## Crystals of space group P4/mmm that contain oxygen: net spin moments per atom

In this exercise we look at 8 crystals of space group P4/mmm that contain oxygen. Their net spin moments per atom were calculated with LDA, using CP2K, and are listed in the table. The crystal structures were relaxed beforehand with PBE, a different method from the one used for these values. The mean atomic mass follows from the chemical formula alone and did not need any calculation. Whether each of these crystals can be made is not shown by calculations of this kind, and a few of them exist only on paper.

```
crystal     mean atomic mass (u)  net moment per atom (μB)
LaYCr2O6                      43                     0.599
LaYFe2O6                      44                     0.595
KLaCr2O6                      38                     0.400
La2TiFeO6                     48                     0.338
La3Al2FeO9                    45                     0.214
NiCuO2                        39                     0.000
CdNiO2                        51                     0.000
Ti2GaCuO6                     32                     0.000
```

A mean net spin moment per atom of 0.429 μB is found for the 5 crystals that contain lanthanum, and one of 0.000 μB for the others. The net spin moment per atom and the mean atomic mass show no clear relation in this table.